# Computed band gaps for crystals of space group P2/m that contain oxygen

The table below holds the band gaps of 15 crystals of space group P2/m that contain oxygen, obtained from LAK calculations performed in VASP 6.6.1. The crystal structures were relaxed beforehand with r2SCAN. Unlike the other columns, the mean atomic mass comes directly from the formula, not from the calculations.

| crystal | band gap (eV) | mean atomic mass (u) |
|---|---|---|
| Hf3SnO8 | 4.1 | 65.18 |
| TiCu3O4 | 0.6 | 37.81 |
| Ti3NbO8 | 0.0 | 30.37 |
| HfTiRu2O8 | 0.0 | 46.37 |
| Hf3TiO8 | 2.9 | 59.28 |
| TiNbV2O8 | 0.0 | 30.89 |
| Hf3NbO8 | 0.0 | 63.03 |
| HfTiO | 0.0 | 80.79 |
| ZrHf3O8 | 4.4 | 62.89 |
| Hf3GeO8 | 3.5 | 61.34 |
| ZrHfO | 0.0 | 95.24 |
| PtSnO4 | 0.5 | 62.96 |
| SiSn3O8 | 2.6 | 42.68 |
| Nb2O5 | 2.2 | 37.97 |
| TaNbO5 | 2.4 | 50.55 |

The data give no clear link between the band gap and the mean atomic mass. Averaged over the 6 crystals that contain titanium, the band gap is 0.6 eV. The remaining crystals average 2.2 eV.